### Volume per atom and density of crystals that contain strontium

Quantum ESPRESSO 7.5 calculations at the PBEsol+U level gave the volume per atom and density of the 13 crystals that contain strontium listed here. Unlike the other columns, the mean atomic mass follows directly from the formula.

```
crystal            structure  volume per atom (Å³)  mean atomic mass (u)  density (g/cm³)
SrHfO3      cubic perovskite                  13.8                  62.8             7.54
SrLaTaZnO6             F-43m                  12.7                  56.9             7.46
BaSrHfTiO6             F-43m                  13.2                  54.7             6.91
SrYTaZnO6              F-43m                  12.4                  51.9             6.97
SrLaZnSbO6             F-43m                  12.6                  51.0             6.69
Sr2HfTiO6              Fm-3m                  12.8                  49.8             6.45
BaSrTiSnO6             F-43m                  13.0                  48.8             6.24
SrLaNbZnO6             F-43m                  12.6                  48.1             6.34
SrMgHfTiO6             F-43m                  12.5                  43.4             5.78
BaSrTi2O6               P4mm                  12.2                  41.7             5.65
Sr2YFeO6               Fm-3m                  12.8                  41.6             5.38
Sr2TiMnO6              Fm-3m                  11.4                  37.4             5.45
SrTiO3      cubic perovskite                  11.8                  36.7             5.15
```

SrHfO3 has the largest volume per atom in the table (13.8 Å³), and Sr2TiMnO6 has the smallest (11.4 Å³). Where the mean atomic mass is higher, the volume per atom is mostly larger as well. SrYTaZnO6 runs against this: its mean atomic mass is higher than that of Sr2YFeO6 (51.9 u against 41.6 u), but its volume per atom is smaller (12.4 Å³ against 12.8 Å³). SrLaTaZnO6 and BaSrTiSnO6 also deviate. The mean atomic mass of SrLaTaZnO6 is higher (56.9 u against 48.8 u), but its volume per atom, 12.7 Å³, is smaller than the 13.0 Å³ of BaSrTiSnO6. Averaged over the 4 crystals that contain hafnium, the volume per atom is 13.1 Å³. The remaining crystals average 12.4 Å³.